### Crystals of four elements: maximum zone-centre phonon frequency without LO shift, formation energy, minimum optical phonon frequency and volume per atom

The table below gives the maximum zone-centre phonon frequency without LO shift, formation energy, minimum optical phonon frequency and volume per atom for 14 crystals of four elements. All numbers come from SevenNet-0 calculations run in SevenNet.

| crystal | structure | max. phonon at Γ, no LO shift (cm⁻¹) | formation energy (eV/atom) | min. optical phonon at Γ (cm⁻¹) | volume per atom (Å³) |
|---|---|---|---|---|---|
| HfTiCO | P4/mmm | 490.2 | -1.651 | 107 | 11.193 |
| Nb2VCN2 | P-3m1 | 555.1 | -0.797 | 84 | 10.513 |
| Hf2TiVSi4 | Pm | 427.6 | -0.676 | 81 | 15.799 |
| InCuAgIr | Pmmm | 184.3 | 0.079 | 81 | 16.235 |
| Co3W3Si2Ge | P-6 | 362.5 | -0.323 | 70 | 13.075 |
| Ni2AuPtSi4 | Pm | 377.1 | -0.374 | 44 | 14.262 |
| MoSn3TeS7 | R3m | 290.8 | -0.423 | 42 | 24.899 |
| LiNbSO2 | Cc | 862.7 | -1.939 | 41 | 14.009 |
| CrW2Mo5N8 | Pm | 573.6 | -0.401 | 28 | 10.141 |
| CsRb3Br2Cl2 | I4/mmm | 97.4 | -1.943 | 21 | 42.050 |
| ZrNbPb2O6 | Pmm2 | 587.8 | -2.194 | -76 | 14.588 |
| Ge3Bi2Te3Se3 | C2/m | 182.7 | -0.176 | -124 | 29.717 |
| Ca2HfRuO6 | P4/mmm | 759.0 | -2.471 | -135 | 12.997 |
| La2YAlO6 | P4/mmm | 817.7 | -3.089 | -280 | 13.681 |

The maximum zone-centre phonon frequency without LO shift and the volume per atom seem to move in opposite directions. There may be exceptions to this. The trend does not hold for LiNbSO2 and Nb2VCN2. LiNbSO2 has a maximum zone-centre phonon frequency without LO shift of 862.7 cm⁻¹, while Nb2VCN2 has 555.1 cm⁻¹. However, LiNbSO2 has a volume per atom of 14.009 Å³, which is larger than the 10.513 Å³ of Nb2VCN2. ZrNbPb2O6 and Co3W3Si2Ge are another exception. ZrNbPb2O6 has the higher maximum zone-centre phonon frequency without LO shift, with 587.8 cm⁻¹ against 362.5 cm⁻¹. Still, its volume per atom of 14.588 Å³ is larger than the 13.075 Å³ of Co3W3Si2Ge. We wrote imaginary phonon frequencies as negative numbers in the table. Any negative value therefore shows an instability. The structure is then not stable in this form.